## Point defects in crystals that contain cobalt: distance to the site's neighbours and maximum atomic spin moment

We calculated the distance to the site's neighbours and maximum atomic spin moment of 9 point defects in crystals that contain cobalt with LDA, using the unnamed plane-wave code. The values are collected below.

| crystal | crystal structure | defect | mean distance to neighbours (Å) | max. spin moment of an atom (μB) |
|---|---|---|---|---|
| Co2B | I4/mcm | P-doped, cell of 24 atoms | 2.17 | 0.78 |
| Fe3CoB2 | Fmm2 | 16.7% Mn, +1.6% biaxial strain in the (010) plane | 2.44 | 1.62 |
| Co3Pd | Pmm2 | 16.7% Cu | 2.53 | 1.70 |
| Co2Ni2Pd | I4mm | Pt-doped, cell of 25 atoms | 2.57 | 1.74 |
| CoO | R-3m | Cu-doped, cell of 28 atoms | 2.11 | 2.16 |
| KCoO2 | P4/nmm | Pb-doped, cell of 32 atoms | 2.07 | 2.23 |
| FeCo2Pt | C2/m | 8.33% Ni | 2.55 | 2.41 |
| MnGaCo2 | Heusler | Pb-doped, cell of 32 atoms | 2.53 | 2.69 |
| GdCo3B2 | P6/mmm | 16.7% C | 1.97 | 6.86 |

In this set, the maximum atomic spin moment does not follow the distance to the site's neighbours in any clear way. The largest distance to the site's neighbours in the table belongs to Pt-doped Co2Ni2Pd (2.57 Å), the smallest to GdCo3B2 with 16.7% C (1.97 Å).